**Calculated volume per atom, density and formation energy of crystals of two elements**

Using rSCAN as implemented in VASP 6.6.1, we obtain the volume per atom, density and formation energy of 7 crystals of two elements, shown in the table. Unlike the other columns, the mean atomic mass comes directly from the formula rather than from the calculations.

| crystal | structure | mean atomic mass (u) | volume per atom (Å³) | density (g/cm³) | formation energy (eV/atom) |
|---|---|---|---|---|---|
| Al2O3 | R3m | 20 | 8.977 | 3.772 | -3.29 |
| SnO2 | I4_1/amd | 50 | 13.529 | 6.166 | -1.89 |
| NiSi2 | fluorite | 38 | 12.991 | 4.894 | -0.33 |
| InSb | zinc blende | 118 | 35.307 | 5.563 | -0.24 |
| AuSn4 | Ccce | 134 | 25.423 | 8.776 | 0.02 |
| NiSb | zinc blende | 90 | 22.596 | 6.630 | 0.21 |
| ScTa | P-3m1 | 113 | 20.602 | 9.104 | 0.22 |

InSb has the largest volume per atom in the table (35.307 Å³), and Al2O3 has the smallest volume per atom (8.977 Å³). The volume per atom and the mean atomic mass follow a common tendency, with a larger volume per atom generally going with a higher mean atomic mass. InSb departs from this trend: its volume per atom is larger than that of AuSn4 (35.307 Å³ against 25.423 Å³), yet its mean atomic mass is lower (118 u against 134 u).